**Calculated minimum direct gaps for crystals that contain barium**

Listed are 8 crystals that contain barium with their minimum direct gaps, as calculated with r2SCAN+rVV10 in VASP. Structural relaxation preceded these calculations and was done with PBE. The mean atomic mass is derived from the formula rather than computed.

| crystal | structure | mean atomic mass (u) | minimum direct gap (eV) |
|---|---|---|---|
| BaSrTi2O6 | P4/mmm | 42 | 2.33 |
| Ba2ZrTiO6 | P4mm | 51 | 2.35 |
| Ba3Ti2SnO9 | Amm2 | 51 | 2.82 |
| Ba2ZrTiO6 | Pmm2 | 51 | 3.14 |
| Ba3Mg2HgB3O9F3 | R3 | 43 | 3.17 |
| Ba2SnO4 | I4/mmm | 65 | 3.26 |
| Ba3CaNb2O9 | P-3m1 | 52 | 3.34 |
| BaCaHf2O6 | Pmm2 | 63 | 4.48 |

The minimum direct gap is largest for BaCaHf2O6, at 4.48 eV, and smallest for BaSrTi2O6, at 2.33 eV. Where the minimum direct gap is larger, the mean atomic mass is mostly higher as well. An exception: the minimum direct gap of Ba3Mg2HgB3O9F3 is larger than that of Ba2ZrTiO6 (P4mm) (3.17 eV against 2.35 eV), whereas its mean atomic mass is lower (43 u against 51 u).

Not all of these crystals are necessarily possible to make. Calculations like these do not decide this, and some exist only on paper.